Below you find the minimum optical phonon frequency, volume per atom and minimum direct gap for 13 crystals of space group C2/m. The numbers are calculated values. We used r2SCAN+D3(BJ) in the unnamed code. The column for mean atomic mass needs no calculation. The formula gives it directly.

| crystal | min. optical phonon at Γ (cm⁻¹) | mean atomic mass (u) | volume per atom (Å³) | minimum direct gap (eV) |
|---|---|---|---|---|
| Si3CO8 | −463.8 | 19 | 7.55 | 3.674 |
| Ba2LaTaO6 | 64.7 | 69 | 16.05 | 4.263 |
| AsS2 | −121.9 | 46 | 21.44 | 1.560 |
| NbBr3O | 30.1 | 70 | 24.69 | 1.798 |
| Y2Si2O7 | 110.3 | 31 | 12.93 | 5.481 |
| KSn2BiO6 | −60.9 | 58 | 17.83 | 2.506 |
| H4C9N2O | 54.7 | 10 | 9.57 | 1.770 |
| GaS | 66.3 | 51 | 21.75 | 2.283 |
| TaBr3O | 29.2 | 87 | 24.74 | 2.289 |
| MgZnH4O4 | 151.1 | 16 | 7.86 | 4.086 |
| PS2 | −222.8 | 32 | 20.38 | 1.654 |
| C11F7 | 24.7 | 15 | 12.09 | 2.396 |
| LiAsI4 | −38.0 | 98 | 33.40 | 1.722 |

The largest volume per atom belongs to LiAsI4 (33.40 Å³). The smallest volume per atom belongs to Si3CO8 (7.55 Å³). Compare the volume per atom with the mean atomic mass. On the whole, a larger volume per atom comes with a higher mean atomic mass.

AsS2 and Ba2LaTaO6 break the pattern. AsS2 has the larger volume per atom, at 21.44 Å³ against 16.05 Å³. Its mean atomic mass, 46 u, is lower than the 69 u of Ba2LaTaO6. The 3 crystals that contain carbon have a mean volume per atom of 9.74 Å³. For the others the mean is 20.11 Å³.

Look at the table of phonon frequencies. A negative value there stands for an imaginary frequency. An imaginary frequency means the structure is not stable in this form.